Each of the 8 point defects in crystals that contain oxygen below is given with its outward shift of the neighbours, gap between filled and empty levels and maximum shift of a host atom. These were calculated with PBE in GPAW 26.7.0.

| crystal | crystal structure | defect | mean outward shift of neighbours (Å) | gap between filled and empty levels (eV) | max. shift of a host atom (Å) |
|---|---|---|---|---|---|
| AlIn3O6 | R3 | O vacancy (site 1 of 2), cell of 39 atoms | −0.066 | 1.413 | 0.37 |
| TaNbV2O10 | Pm | O vacancy (site 8 of 8), cell of 27 atoms | 0.333 | 0.084 | 0.36 |
| ScIn3O6 | R3 | In vacancy (site 1 of 3), cell of 29 atoms | 0.249 | 0.000 | 0.32 |
| KCaCO3F | P-6m2 | O vacancy, cell of 27 atoms | −0.242 | 3.261 | 0.24 |
| MgZn3O4 | Pm-3m | O vacancy (next to 2 Mg and 4 Zn), cell of 31 atoms | −0.050 | 1.375 | 0.13 |
| SiGe3O8 | P2/m | Si-on-Ge antisite (site 1 of 2), cell of 48 atoms | −0.076 | 1.797 | 0.09 |
| Y2SeO2 | P-3m1 | O vacancy, cell of 29 atoms | 0.068 | 0.733 | 0.08 |
| MgZnO2 | Pmn2_1 | Zn-on-Mg antisite, cell of 32 atoms | 0.016 | 1.694 | 0.03 |

At 0.333 Å, the outward shift of the neighbours of the O vacancy in TaNbV2O10 is the largest here. The outward shift of the neighbours of the O vacancy in KCaCO3F, −0.242 Å, is the smallest. Crystals with a larger gap between filled and empty levels mostly have a smaller outward shift of the neighbours. The O vacancy in TaNbV2O10 and the In vacancy in ScIn3O6 go against this. The gap between filled and empty levels of the O vacancy in TaNbV2O10 is larger, 0.084 eV against 0.000 eV. Yet its outward shift of the neighbours is larger, 0.333 Å against 0.249 Å.